Calculated distance to the site's neighbours and change in volume per atom of point defects in crystals that contain phosphorus

Calculated with rev-vdW-DF2 in VASP, the distance to the site's neighbours and change in volume per atom of 9 point defects in crystals that contain phosphorus are set out below.

\begin{tabular}{lrrrr}
\hline
crystal & crystal structure & defect & mean distance to neighbours (Å) & change in volume (\%) \\
\hline
SnPS3 & R-3 & Tl-doped, cell of 30 atoms & 3.2320 & -0.2 \\
CdHgPCl & Pmm2 & 25\% Te & 2.8876 & -1.3 \\
MoPI & P6\_3mc & Te-doped, cell of 24 atoms & 2.7490 & -0.1 \\
MnPS3 & C2/m & V-doped, cell of 30 atoms & 2.4980 & -1.3 \\
Ni2SbPS6 & P31m & 16.7\% Cu & 2.4575 & 0.4 \\
CuPN2 & I-42d & 25\% Ge & 2.3916 & 28.2 \\
CdPSe3 & R-3 & 12.5\% S & 2.3865 & 0.2 \\
BPS4 & I222 & 16.7\% Ge, +2.4\% biaxial strain in the (001) plane & 2.2275 & 0.2 \\
Al2PN & R3m & O-doped, cell of 28 atoms & 2.1562 & 1.1 \\
\hline
\end{tabular}

With distances to the site's neighbours of 2.3916 Å and 2.3865 Å, CuPN2 with 25% Ge and CdPSe3 with 12.5% S are hardly distinguishable by distance to the site's neighbours, yet the change in volume per atom is 28.2 % for the one and 0.2 % for the other. There is a general tendency for a larger distance to the site's neighbours to be accompanied by a smaller change in volume per atom. CuPN2 with 25% Ge is an exception: its distance to the site's neighbours is larger than that of BPS4 with 16.7% Ge (2.3916 Å against 2.2275 Å), yet its change in volume per atom is larger (28.2 % against 0.2 %).